Table of Fermi velocity, lattice parameter a and density of states near the Fermi level: crystals with the Heusler structure

For 12 crystals with the Heusler structure we have calculated the Fermi velocity, lattice parameter a and density of states near the Fermi level with PBEsol, and the runs were done in GPAW 26.7.0. The results are tabulated below.

<table>
<tr><th>crystal</th><th>mean Fermi velocity (×10⁵ m/s)</th><th>a (Å)</th><th>DOS within 0.2 eV of the Fermi level (states/eV per atom)</th></tr>
<tr><td>MgCdAg2</td><td>13.747</td><td>6.5757</td><td>0.26</td></tr>
<tr><td>Li2CuBi</td><td>7.350</td><td>6.4316</td><td>0.34</td></tr>
<tr><td>AgPd2Ge</td><td>6.985</td><td>6.2255</td><td>0.49</td></tr>
<tr><td>ScInAg2</td><td>6.216</td><td>6.6702</td><td>0.39</td></tr>
<tr><td>NiCu2Bi</td><td>6.008</td><td>6.2014</td><td>0.37</td></tr>
<tr><td>ZrCdAg2</td><td>5.580</td><td>6.6469</td><td>0.37</td></tr>
<tr><td>Sc2AgAu</td><td>4.170</td><td>6.7298</td><td>0.79</td></tr>
<tr><td>LiRu2W</td><td>3.943</td><td>5.9800</td><td>0.71</td></tr>
<tr><td>AlFe2Si</td><td>3.211</td><td>5.5729</td><td>0.78</td></tr>
<tr><td>TiZn2Pd</td><td>3.112</td><td>6.0850</td><td>0.51</td></tr>
<tr><td>LiRh2As</td><td>2.804</td><td>5.8793</td><td>0.57</td></tr>
<tr><td>Ni2CuW</td><td>2.489</td><td>5.7566</td><td>0.86</td></tr>
</table>

For lattice parameter a, the extremes are Sc2AgAu at 6.7298 Å and AlFe2Si at 5.5729 Å, the former being the largest and the latter the smallest in the set. Taken across the table, the crystals with the larger lattice parameter a mostly show the higher Fermi velocity too. Sc2AgAu goes against this: its lattice parameter a is larger than that of Li2CuBi (6.7298 Å against 6.4316 Å), yet its Fermi velocity is lower (4.170 ×10⁵ m/s against 7.350 ×10⁵ m/s). The 5 crystals that contain silver have a mean lattice parameter a of 6.5696 Å, against 5.9867 Å for the others.